We calculated the bulk modulus, maximum zone-centre phonon frequency without LO shift and longitudinal speed of sound of 11 crystals of three elements with PET-OMat-S, using UPET 0.3.1. The results are collected in the table.

```
crystal	structure	bulk modulus (GPa)	max. phonon at Γ, no LO shift (cm⁻¹)	longitudinal speed of sound (km/s)
BaPtBi	P2_13	47.0	142.3	2.6
AgPtW2	Pmm2	239.8	201.4	4.3
TiVW2	P2/m	207.3	264.1	4.7
Al2Cu2Ag	R3m	107.1	307.9	4.7
Hf5SnN6	C2/m	211.8	510.8	5.2
TaWC	P3m1	269.2	652.1	5.3
ThAl4Co	Cmcm	99.6	408.4	5.5
Ti4Al7Pt	Pmmm	116.9	351.1	6.4
Zr2Nb3N5	I4/mmm	265.4	547.4	7.2
VWN2	Imm2	364.4	654.6	7.5
Ti3Si3N8	R3	196.0	854.8	8.7
```

As a rule, the maximum zone-centre phonon frequency without LO shift is higher where the longitudinal speed of sound is higher, though the rule is not strict. The tendency does not hold for Ti4Al7Pt and Hf5SnN6. With 6.4 km/s against 5.2 km/s, Ti4Al7Pt has the higher longitudinal speed of sound, but with 351.1 cm⁻¹ against 510.8 cm⁻¹, its maximum zone-centre phonon frequency without LO shift is lower. Averaged over the 4 crystals that contain nitrogen, the maximum zone-centre phonon frequency without LO shift is 641.9 cm⁻¹. The remaining crystals give a mean of 332.5 cm⁻¹.